# Calculated mean nearest-neighbour distance, density and formation energy of crystals of space group C2/m that contain oxygen

Values of mean nearest-neighbour distance, density and formation energy for 10 crystals of space group C2/m that contain oxygen are given below. They were calculated with SevenNet at the SevenNet-0 level. The atomic mass column is taken from the formula. It was not calculated.

| crystal | mean nearest-neighbour distance (Å) | mean atomic mass (u) | density (g/cm³) | formation energy (eV/atom) |
|---|---|---|---|---|
| Mg5ZnO6 | 2.12 | 23.6 | 4.0 | −2.501 |
| Na2Cu2TeO6 | 2.03 | 36.1 | 4.6 | −1.140 |
| Mg5HgO6 | 2.13 | 34.8 | 5.4 | −2.246 |
| TaAlO4 | 1.88 | 45.3 | 6.2 | −2.978 |
| Hf5C5O2 | 1.92 | 82.0 | 11.2 | −1.306 |
| Sc2O3 | 2.09 | 27.6 | 4.0 | −3.524 |
| Li2Cu2TeO6 | 1.99 | 33.1 | 4.8 | −1.189 |
| Sc2Si2O7 | 1.72 | 23.5 | 3.3 | −3.208 |
| Y4SiO8 | 2.04 | 39.4 | 4.6 | −3.217 |
| La2YCu3O6 | 1.96 | 54.4 | 5.2 | −2.373 |

Of all crystals listed, Hf5C5O2 has the highest density (11.2 g/cm³) and Sc2Si2O7 the lowest (3.3 g/cm³). In most cases, the crystal with the higher density also has the higher mean atomic mass. Compare Mg5HgO6 with Y4SiO8. The density is 5.4 g/cm³ for Mg5HgO6 and 4.6 g/cm³ for Y4SiO8. The mean atomic mass is 34.8 u for Mg5HgO6 and 39.4 u for Y4SiO8, so Mg5HgO6 has the lower mean atomic mass despite its higher density. Y4SiO8 is less dense than Mg5HgO6 even though its atoms are heavier. This is because its atoms take up more room, at 14.07 Å³ per atom against 10.63 Å³. Some of these crystals exist only on paper. Calculations like these cannot show whether all of them can be made.